I ran MACE-MPA-0+D3(BJ) calculations in MACE for 11 point defects in crystals that contain phosphorus. The table gives their substitution energy and distance to the site's neighbours.

| crystal | crystal structure | defect | substitution energy (eV) | mean distance to neighbours (Å) |
|---|---|---|---|---|
| Al4Ga2P3N3 | P3m1 | In-doped, cell of 48 atoms | 1.373 | 2.4542 |
| AlBP2 | P3m1 | Zn-doped, cell of 36 atoms | 0.704 | 2.2645 |
| Al3B2P5 | Imm2 | C-doped, cell of 30 atoms | 1.830 | 1.7562 |
| B6P | R-3m | C-doped, cell of 28 atoms | 1.820 | 1.7798 |
| Ga2InAsP2 | I-4m2 | Te-doped, cell of 30 atoms | 0.150 | 2.6793 |
| GeP | – | Si-doped, sheet, cell of 36 atoms | 0.639 | 2.3836 |
| Al2In4Sb5P | P3m1 | Te-doped, cell of 36 atoms | -0.326 | 2.8358 |
| AlGa2SbP2 | P3m1 | Ge-doped, cell of 24 atoms | 1.057 | 2.4239 |
| AlGa2In3P6 | P3m1 | Hg-doped, cell of 36 atoms | 1.074 | 2.5717 |
| Al3AsPN | P3m1 | Te-doped, cell of 24 atoms | 1.239 | 2.6025 |
| AlPO4 | C222_1 | Si-doped, cell of 24 atoms | 1.653 | 1.6341 |

Substitution energy and distance to the site's neighbours mostly move in opposite directions. Where the substitution energy is higher, the distance to the site's neighbours is usually smaller. Against this, Te-doped Al3AsPN has a higher substitution energy than Si-doped GeP (1.239 eV against 0.639 eV). Its distance to the site's neighbours, 2.6025 Å, is larger than that of Si-doped GeP, 2.3836 Å. Another exception is In-doped Al4Ga2P3N3 compared with Zn-doped AlBP2. In-doped Al4Ga2P3N3 has the higher substitution energy, at 1.373 eV against 0.704 eV. Its distance to the site's neighbours is nonetheless larger, at 2.4542 Å against 2.2645 Å for Zn-doped AlBP2. Te-doped Al2In4Sb5P comes out with the largest distance to the site's neighbours, 2.8358 Å. At the other end is Si-doped AlPO4, with 1.6341 Å. The defects are neutral. Their energies are for atoms exchanged with the pure elements.